Densities of crystals that contain sodium: calculated values

The densities of 9 crystals that contain sodium are given below. These values come from calculations with PBE in the unnamed code. The mean atomic mass is not a calculated result. It follows directly from the chemical formula.

| crystal | structure | mean atomic mass (u) | density (g/cm³) |
|---|---|---|---|
| NaZr3 | Cu3Au type | 74.2 | 5.28 |
| NaVSe2 | R-3m | 58.0 | 4.29 |
| NaGa2 | P6/mmm | 54.1 | 4.20 |
| NaYC | P4/nmm | 41.3 | 3.18 |
| NaI | Cmcm | 74.9 | 3.11 |
| Na3HSe | Pm-3m | 29.8 | 2.62 |
| Na4TiO3 | P4/mmm | 23.5 | 2.44 |
| NaCl | Cmmm | 29.2 | 1.78 |
| Na4AlO | P4/mcc | 22.5 | 1.71 |

A tendency appears when we sort by the density. As the density becomes higher, the mean atomic mass mostly becomes higher. An exception to the trend: NaVSe2 has a higher density than NaI (4.29 g/cm³ against 3.11 g/cm³), but a lower mean atomic mass (58.0 u against 74.9 u). Here NaI has heavier atoms than NaVSe2. One might therefore expect NaI to be denser. But its atoms occupy 39.98 Å³ each, against 22.46 Å³ for NaVSe2. The extra volume more than offsets the extra mass.